The values in the following table, the density and volume per atom of 13 crystals that contain hafnium, were obtained from PBE calculations in the unnamed plane-wave code. The mean atomic mass in the table is not a result of the calculations but follows directly from the formula.

| crystal | structure | density (g/cm³) | mean atomic mass (u) | volume per atom (Å³) |
|---|---|---|---|---|
| HfO3 | Pm-3n | 10.6 | 57 | 8.87 |
| HfO3 | Fm-3m | 10.1 | 57 | 9.34 |
| Hf2TaN4 | C2/m | 11.2 | 85 | 12.57 |
| HfNb2O5 | Cmcm | 6.8 | 56 | 13.50 |
| Hf2NbO2 | C2/m | 9.8 | 96 | 16.25 |
| HfC | P6/mmm | 8.9 | 95 | 17.86 |
| HfF5 | Cmmm | 3.8 | 46 | 19.67 |
| HfS4 | P4/mmm | 4.9 | 61 | 20.63 |
| Hf2Cl | I4/mmm | 10.1 | 131 | 21.56 |
| HfGa2As2 | P-3m1 | 7.1 | 94 | 22.03 |
| HfS4 | P6/mmm | 4.0 | 61 | 25.53 |
| HfSi | zinc blende | 6.2 | 103 | 27.79 |
| KHfO2 | Cmcm | 3.6 | 62 | 29.02 |

The volume per atom ranges from 8.87 Å³ for HfO3 (Pm-3n) up to 29.02 Å³ for KHfO2. On the whole, the density is lower where the volume per atom is larger, although the rule is not strict. One exception is Hf2Cl, which has a larger volume per atom than HfNb2O5 (21.56 Å³ against 13.50 Å³) but a higher density (10.1 g/cm³ against 6.8 g/cm³). Density is the mean atomic mass divided by the volume per atom, so a crystal with roomier atoms can still be denser if those atoms are heavy enough. This is the case for Hf2Cl, whose atoms average 131 u against 56 u for HfNb2O5.